For this report I calculated the density and volume per atom of 18 crystals that contain oxygen with r2SCAN, using VASP 6.6.1, and the results are collected in the table. Unlike the other columns, the mean atomic mass comes from the formula and not from the calculations.

```
crystal,structure,mean atomic mass (u),density (g/cm³),volume per atom (Å³)
ZnO,R-3m,41,6.91,9.8
LaH3O3,P6_3,27,4.48,10.1
CuO,Cc,40,6.49,10.2
Ti2O3,R-3c,29,4.60,10.4
SrFeO3,cubic perovskite,38,5.93,10.7
HfO2,P4_2/nmc,70,10.68,10.9
TiO,Pm-3m,32,4.74,11.2
Li3ClO,Pm-3m,14,2.12,11.3
ZnO,P6_3/mmc,41,5.94,11.4
AgO2,C2/m,47,6.79,11.4
SrVO3,cubic perovskite,37,5.31,11.7
MgO,R3m,20,2.83,11.8
HfO2,rutile,70,9.40,12.4
Ag2O3,Pn-3m,53,6.91,12.7
Cu2O,Pn-3m,48,6.15,12.9
Mg3SiO,Pm-3m,23,2.67,14.6
Zr2O,rutile,66,6.85,16.0
Zr3O,P6_322,72,6.69,18.0
```

Crystals with a higher density mostly have a higher mean atomic mass as well, though this is a tendency and not a strict rule. I noticed at least one case that does not fit. With 6.91 g/cm³, the density of ZnO (R-3m) is higher than the 6.69 g/cm³ of Zr3O, but the mean atomic mass of ZnO (R-3m) is lower, at 41 u against 72 u. At first it seemed odd to me that Zr3O is less dense than ZnO (R-3m) while having heavier atoms. The explanation is that the volume per atom is 18.0 Å³ in Zr3O against 9.8 Å³ in ZnO (R-3m), and density is mean atomic mass divided by volume per atom. Of all the crystals in the table, HfO2 (P4_2/nmc) has the highest density (10.68 g/cm³) and Li3ClO the lowest (2.12 g/cm³).